**Distance to the site's neighbours and change in volume per atom computed for rubidium-doped crystals**

What follows are calculated distance to the site's neighbours and change in volume per atom for 15 rubidium-doped crystals. I did the calculations in the unnamed plane-wave code at the PBEsol level.

| crystal | crystal structure | defect | mean distance to neighbours (Å) | change in volume (%) |
|---|---|---|---|---|
| BaRuO3 | cubic perovskite | Rb-doped, cell of 35 atoms | 2.8588 | −0.67 |
| Ba7Ga4As9 | Pmmn | Rb-doped, cell of 40 atoms | 3.2919 | −0.46 |
| BaPtSi3 | I4mm | Rb-doped, cell of 25 atoms | 3.3404 | −0.19 |
| BaTiO3 | Amm2 | Rb-doped, cell of 40 atoms | 2.8622 | 0.20 |
| Ba2MgAs2 | Cmc2_1 | Rb-doped, cell of 30 atoms | 3.3936 | 0.28 |
| BaO | NiAs type | Rb-doped, cell of 36 atoms | 2.8871 | 0.29 |
| KBi2 | I4_1/amd | Rb-doped, +3.6% biaxial strain in the (001) plane, cell of 24 atoms | 4.0250 | 0.30 |
| KNbO3 | P4mm | Rb-doped, cell of 40 atoms | 2.8541 | 0.53 |
| Ba2SrSi6 | P-1 | Rb-doped, cell of 36 atoms | 3.6687 | 0.57 |
| BaAgSeF | P4/nmm | Rb-doped, cell of 32 atoms | 2.7690 | 1.18 |
| BaAgBi | P6_3/mmc | Rb-doped, cell of 24 atoms | 3.6996 | 1.21 |
| K2AuBr4 | P4/mmm | Rb-doped, cell of 28 atoms | 3.4511 | 1.23 |
| KCuH3 | I4/mcm | Rb-doped, cell of 40 atoms | 2.8635 | 1.57 |
| K3TaO8 | I-42m | Rb-doped, cell of 24 atoms | 2.7534 | 1.68 |
| BaWO4 | I4_1/a | Rb-doped, cell of 24 atoms | 2.8361 | 1.70 |

I get the largest distance to the site's neighbours for Rb-doped KBi2 (4.0250 Å) and the smallest distance to the site's neighbours for Rb-doped K3TaO8 (2.7534 Å). There is no pattern I can make out linking distance to the site's neighbours to change in volume per atom for these crystals. Although Rb-doped BaTiO3 and Rb-doped KCuH3 are about level in distance to the site's neighbours, at 2.8622 Å and 2.8635 Å, they are well apart in change in volume per atom, at 0.20 % and 1.57 %.